Values for density and volume per atom of 8 crystals of space group Pmn2_1 come from r2SCAN calculations run in the unnamed code.

| crystal | density (g/cm³) | volume per atom (Å³) |
|---|---|---|
| CoAg2GeSe4 | 5.64 | 24.40 |
| Ag3AsS4 | 4.84 | 22.59 |
| ZrPtSi2 | 9.06 | 15.69 |
| ZrTiN | 5.96 | 14.21 |
| SrCaH4 | 2.74 | 13.32 |
| Hf3MoN4 | 12.50 | 11.42 |
| Li3TaO4 | 4.94 | 11.16 |
| Ni4SiGe | 8.34 | 11.13 |

There is no clear relation between the volume per atom and the density in this table. Mean atomic mass in u divided by volume per atom in Å³, times 1.6605, gives the density in g/cm³.